Data on elastic constant C12, volume per atom and density for crystals that contain carbon

Listed below are 6 crystals that contain carbon with their elastic constant C12, volume per atom and density, as obtained from rVV10 calculations in VASP.

| crystal | C12 (GPa) | volume per atom (Å³) | density (g/cm³) |
|---|---|---|---|
| VC (rock salt) | 138 | 9.171 | 5.7 |
| TaC (rock salt) | 125 | 11.478 | 14.0 |
| TiC (rock salt) | 120 | 10.350 | 4.8 |
| GePbC2 (P-6m2) | 113 | 19.000 | 6.6 |
| HfC (rock salt) | 104 | 12.801 | 12.4 |
| ZrC (rock salt) | 102 | 13.325 | 6.4 |

The highest elastic constant C12 in the table belongs to VC (138 GPa), the lowest elastic constant C12 to ZrC (102 GPa). The table shows a tendency for the elastic constant C12 to be lower in crystals whose volume per atom is larger. The tendency does not hold in every case. Compare TaC and TiC: the former has the larger volume per atom (11.478 Å³ against 10.350 Å³), but its elastic constant C12 is higher (125 GPa against 120 GPa). Along the series TiC 120 GPa, ZrC 102 GPa, HfC 104 GPa, the elastic constant C12 does not change monotonically down the group.